# Calculated band gaps of crystals that contain lithium

For 10 crystals that contain lithium, I calculated the band gaps with PBEsol in Quantum ESPRESSO 7.5. The results are in the table below. The crystal structures had been relaxed beforehand with PBE. I should add that the mean atomic mass comes from the formula, not from the calculations. The band gaps given here come from PBEsol, which usually yields values smaller than measured ones. It is worth keeping in mind that not all of these crystals are necessarily possible to make. Calculations like these cannot tell, and some exist only on paper.

```
crystal     structure  band gap (eV)  mean atomic mass (u)
LiHg3        P6_3/mmc          0.000                152.18
Li2MgAg3        P-3m1          0.000                 60.30
Li2IrReO6         R-3          0.165                 48.83
NaLiTaNbO6         C2          3.839                 39.98
LiNbSO           Imm2          0.000                 36.98
Li4AgCl5       I4/mmm          1.680                 31.29
NaLiNb2O6          R3          3.211                 31.17
Li4PdPtF12       R-3m          1.627                 30.96
LiNbO3           C2/m          3.613                 29.57
Na4LiF5        I4/mmm          5.970                 19.39
```

The band gap and the mean atomic mass tend to move in opposite directions: crystals with a larger band gap mostly show a lower mean atomic mass. This does not hold for NaLiTaNbO6 and Li4PdPtF12. The band gap of NaLiTaNbO6 is larger, at 3.839 eV against 1.627 eV, but its mean atomic mass is higher, at 39.98 u against 30.96 u.